Crystals that contain lead compared by band gap and mean nearest-neighbour distance

Each row gives one of 10 crystals that contain lead. The columns hold the band gap and mean nearest-neighbour distance, as calculated with r2SCAN in VASP 6.6.1.

| crystal | structure | band gap (eV) | mean nearest-neighbour distance (Å) |
|---|---|---|---|
| Pb3BiN | Pm-3m | 0.000 | 2.756 |
| Ge3Sn5Pb4 | P3m1 | 0.000 | 2.770 |
| Pb2OF2 | P4_2/nmc | 3.204 | 2.348 |
| ZrSnPb2Se6 | Cm | 1.020 | 2.595 |
| GeSnPb6C6 | R3m | 0.000 | 2.294 |
| Ca2Pb2BiSbS | I4mm | 0.893 | 2.859 |
| RuPbBi2O6 | Pmm2 | 0.000 | 2.070 |
| TaFePb2O6 | Pmm2 | 0.146 | 2.023 |
| Mo2Pb3O7 | I4/mmm | 0.000 | 2.137 |
| SrTa2PbO6 | P4/mmm | 0.000 | 2.184 |

These data show no clear trend of band gap with mean nearest-neighbour distance. Whether each of these crystals can be made is not shown by the calculations. Some are known only in theory.